# Defect formation energy and outward shift of the neighbours of point defects in crystals that contain palladium, calculated values

For 9 point defects in crystals that contain palladium, the defect formation energy and outward shift of the neighbours given below were calculated at the PBEsol level using the unnamed plane-wave code.

```
crystal     crystal structure                                                defect  defect formation energy (eV)  mean outward shift of neighbours (Å)
LaPd5                  P6/mmm     La-on-Pd antisite (6-fold site), cell of 36 atoms                         −1.30                                  0.08
Ti2PdIrSi4                 Pm                   Ti-on-Ir antisite, cell of 32 atoms                         −0.16                                  0.08
NiPd2RuGe2              P-4m2                          Ni vacancy, cell of 23 atoms                          0.12                                 −0.14
AuPd2                    Immm                   Pd-on-Au antisite, cell of 27 atoms                          0.24                                 −0.01
ScPd7As2               I4/mmm           Pd vacancy (10-fold site), cell of 29 atoms                          0.77                                 −0.03
Pd4Pt                    R-3m  Pd vacancy (next to 9 Pd and 3 Pt), cell of 34 atoms                          1.26                                 −0.05
LiMnPd2               Heusler                          Li vacancy, cell of 31 atoms                          1.78                                 −0.04
TiPd5Si                P4/mmm                   Pd-on-Si antisite, cell of 28 atoms                          3.37                                  0.09
HfPd3                P6_3/mmc            Hf vacancy (site 1 of 2), cell of 31 atoms                          5.06                                 −0.02
```

Within this set, the outward shift of the neighbours shows no consistent dependence on the defect formation energy. In terms of outward shift of the neighbours, the Pd-on-Si antisite in TiPd5Si (0.09 Å) and the Ni vacancy in NiPd2RuGe2 (−0.14 Å) mark the two ends of the range. All defects are neutral, and their energies refer to atoms exchanged with the pure elements.